We ran PBEsol calculations in VASP 6.6.1 for 11 crystals that contain titanium. The table shows the resulting density, mean nearest-neighbour distance and formation energy.

```
crystal,structure,density (g/cm³),mean nearest-neighbour distance (Å),formation energy (eV/atom)
LaTiCoAu,Amm2,9.6,2.48,-0.164
TiHgO3,Imma,8.7,2.01,-1.964
TiTaAl2,P4/mmm,7.3,2.80,-0.323
SrTiSnPbO6,Pmmm,7.3,2.13,-2.359
Ti2SnPbO6,I4mm,6.6,1.97,-2.406
CsLaTi2O6,P4/mmm,6.2,2.13,-3.063
SrTi2SnO6,Amm2,5.4,1.98,-2.824
ScTi3C4,Cmmm,4.7,2.16,-0.738
LaYTi2S6,Fm-3m,4.3,2.51,-1.509
Ti4Al3C6,P6_3/mmc,4.2,2.06,-0.563
Zr2HfTiS6O2,C2,4.1,2.20,-1.699
```

The highest density is found for LaTiCoAu (9.6 g/cm³), the lowest density for Zr2HfTiS6O2 (4.1 g/cm³). In this set, the formation energy does not follow the density in any clear way.